### The formation energy, volume per atom and density of crystals of space group P4mm

This table collects 14 crystals of space group P4mm together with their formation energy, volume per atom and density. The values come from calculations with SevenNet-l3i5+D3(BJ), run in SevenNet 0.13.0. One column is different from the rest: the mean atomic mass follows from the formula and is not a calculated result.

```
crystal    formation energy (eV/atom)  mean atomic mass (u)  volume per atom (Å³)  density (g/cm³)
BaTiO3                        -3.1815                    47                  13.1              5.9
Sr2ZrSnO6                     -2.7978                    48                  14.1              5.7
SrTi2PbO6                     -2.7992                    49                  12.3              6.6
Sr2HfTiO6                     -3.3369                    50                  13.1              6.3
RbNaHI                        -0.8489                    59                  33.2              3.0
Ba2HfTiO6                     -3.3257                    60                  13.9              7.1
NaAgHI                        -0.0420                    65                  23.5              4.6
ZrTiPb2O6                     -2.4252                    65                  13.8              7.8
CsRbClF                       -2.3861                    68                  33.9              3.3
LuScBr2O2                     -3.0002                    69                  18.7              6.1
PbZrO3                        -2.4738                    69                  14.9              7.7
SrHfS3                        -1.8412                    72                  24.2              5.0
HfTiPb2O6                     -2.4997                    74                  13.5              9.0
HfPbO3                        -2.6305                    87                  14.3             10.1
```

- The formation energy runs from -3.3369 eV/atom for Sr2HfTiO6 up to -0.0420 eV/atom for NaAgHI.
- As a general tendency, the volume per atom is larger where the formation energy is higher.
- ZrTiPb2O6 and LuScBr2O2 go against this. With -2.4252 eV/atom, ZrTiPb2O6 has the higher formation energy (for LuScBr2O2 it is -3.0002 eV/atom), but the volume per atom of ZrTiPb2O6, 13.8 Å³, is smaller than that of LuScBr2O2, 18.7 Å³.
- Likewise, SrTi2PbO6 has a higher formation energy than Ba2HfTiO6 (-2.7992 eV/atom and -3.3257 eV/atom), and still its volume per atom (12.3 Å³) is smaller than that of Ba2HfTiO6 (13.9 Å³).
- ZrTiPb2O6 and CsRbClF are close in formation energy, -2.4252 eV/atom against -2.3861 eV/atom, yet they differ clearly in volume per atom, 13.8 Å³ against 33.9 Å³.